Comparison of distance to the site's neighbours and change in volume per atom across point defects in crystals that contain platinum

The table below lists the distance to the site's neighbours and change in volume per atom of 8 point defects in crystals that contain platinum, as calculated with PET-OMAD-S in UPET.

```
crystal,crystal structure,defect,mean distance to neighbours (Å),change in volume (%)
PtAs,NiAs type,6.25% Ge,2.57,-0.19
PdPtIr2Si4,Pm,12.5% In,2.72,3.58
Pt7Sb,Fm-3m,12.5% In,2.80,-0.22
InHgPt,P4_2/mmc,25% Au,2.83,1.75
PtIrMo6,Pm-3,"Cu-doped, cell of 32 atoms",2.72,-0.71
Pt,fcc,"Mg-doped, cell of 27 atoms",2.74,-0.15
PtSn2,fluorite,"Pb-doped, cell of 24 atoms",2.88,0.84
In2Pt,antifluorite,25% Mg,2.75,-1.42
```

No clear relation between the distance to the site's neighbours and the change in volume per atom can be seen in this table.